### Crystals that contain zinc, computed bulk modulus, density and mean nearest-neighbour distance

Calculations with Stillinger-Weber in LAMMPS 22 Jul 2025 were carried out for 18 crystals that contain zinc. The table gives the resulting bulk modulus, density and mean nearest-neighbour distance.

<table>
<tr><th>crystal</th><th>structure</th><th>bulk modulus (GPa)</th><th>density (g/cm³)</th><th>mean nearest-neighbour distance (Å)</th></tr>
<tr><td>Zn2Cd3HgTe6</td><td>Cm</td><td>46.25</td><td>6.2</td><td>2.708</td></tr>
<tr><td>Zn5CdTe6</td><td>P3m1</td><td>50.30</td><td>5.7</td><td>2.650</td></tr>
<tr><td>Zn2CdHgTe2Se2</td><td>Pm</td><td>53.83</td><td>6.3</td><td>2.548</td></tr>
<tr><td>Zn2Cd3HgSe6</td><td>Cm</td><td>57.90</td><td>6.1</td><td>2.524</td></tr>
<tr><td>Zn3Cd8HgSe10S2</td><td>P1</td><td>57.86</td><td>5.7</td><td>2.516</td></tr>
<tr><td>Zn2Cd2Hg2Se3S3</td><td>Pm</td><td>66.09</td><td>6.1</td><td>2.475</td></tr>
<tr><td>Zn6Te2Se3S</td><td>P3m1</td><td>84.04</td><td>5.2</td><td>2.469</td></tr>
<tr><td>Zn6Te2Se3S</td><td>C2</td><td>75.80</td><td>5.2</td><td>2.455</td></tr>
<tr><td>ZnHg3S4</td><td>Cm</td><td>68.50</td><td>7.0</td><td>2.442</td></tr>
<tr><td>ZnHg2SeS2</td><td>Cm</td><td>65.98</td><td>7.0</td><td>2.442</td></tr>
<tr><td>ZnCdHg2S4</td><td>Pm</td><td>66.96</td><td>6.2</td><td>2.441</td></tr>
<tr><td>Zn3Cd2TeS4</td><td>Imm2</td><td>75.93</td><td>4.8</td><td>2.430</td></tr>
<tr><td>Zn3HgSe2S2</td><td>Pmm2</td><td>76.08</td><td>5.7</td><td>2.412</td></tr>
<tr><td>ZnHgS2</td><td>Pmn2_1</td><td>81.25</td><td>6.1</td><td>2.394</td></tr>
<tr><td>Zn3CdSeS3</td><td>Cm</td><td>79.44</td><td>4.6</td><td>2.390</td></tr>
<tr><td>CdZnS2</td><td>R3m</td><td>79.17</td><td>4.5</td><td>2.386</td></tr>
<tr><td>Zn6Cd2SeS7</td><td>Cm</td><td>77.40</td><td>4.5</td><td>2.374</td></tr>
<tr><td>Zn7Se2S5</td><td>I-4m2</td><td>81.99</td><td>4.4</td><td>2.368</td></tr>
</table>

Of the crystals in the table, Zn6Te2Se3S (P3m1) has the highest bulk modulus (84.04 GPa) and Zn2Cd3HgTe6 the lowest (46.25 GPa). A higher bulk modulus generally goes together with a smaller mean nearest-neighbour distance in this table. Zn6Te2Se3S (P3m1) and Zn3HgSe2S2 run against this tendency. Zn6Te2Se3S (P3m1) has the higher bulk modulus of the two (84.04 GPa against 76.08 GPa), yet its mean nearest-neighbour distance is larger (2.469 Å against 2.412 Å). The mean bulk modulus is 74.03 GPa among the 14 crystals that contain sulfur and 52.07 GPa among those that do not.